**Crystals that contain cadmium: mean nearest-neighbour distance, minimum direct gap, effective electron mass and effective hole mass**

The mean nearest-neighbour distance, minimum direct gap, effective electron mass and effective hole mass given here for 11 crystals that contain cadmium are computed values. They come from PBE calculations carried out with VASP 6.6.1.

```
crystal        structure  mean nearest-neighbour distance (Å)  minimum direct gap (eV)  electron mass (mₑ)  hole mass (mₑ)
BeCdTeSe            Pmm2                                 2.46                      1.0               0.139           0.231
BeCd3SeS3           P3m1                                 2.44                      1.0               0.144           0.423
ZnCd6Te6Se            Cm                                 2.76                      0.5               0.053           0.137
Zn3Cd5S8              Cm                                 2.44                      1.2               0.135           0.352
ZnBeCd3Te4Se        C222                                 2.61                      0.9               0.091           0.203
Mg3Cd4Te6Se          R3m                                 2.80                      0.7               0.125           0.315
HfCd2SnO6             R3                                 2.12                      1.8               0.263           1.520
Mg3Cd4Se5S2          R3m                                 2.59                      0.9               0.135           0.354
Zn2BeCdTe2Se2       Cmm2                                 2.46                      1.1               0.115           0.258
MgCd3S4             Amm2                                 2.52                      1.5               0.161           0.420
Be2Cd3S5             R3m                                 2.29                      1.6               0.203           0.478
```

Of all crystals listed, Mg3Cd4Te6Se has the largest mean nearest-neighbour distance (2.80 Å). HfCd2SnO6 has the smallest mean nearest-neighbour distance (2.12 Å). The mean nearest-neighbour distance generally decreases with increasing minimum direct gap. This holds for most, though not necessarily all, of the crystals. The trend does not hold for MgCd3S4 and BeCd3SeS3. MgCd3S4 has a larger minimum direct gap than BeCd3SeS3 (1.5 eV and 1.0 eV). Its mean nearest-neighbour distance of 2.52 Å is still larger than the 2.44 Å of BeCd3SeS3.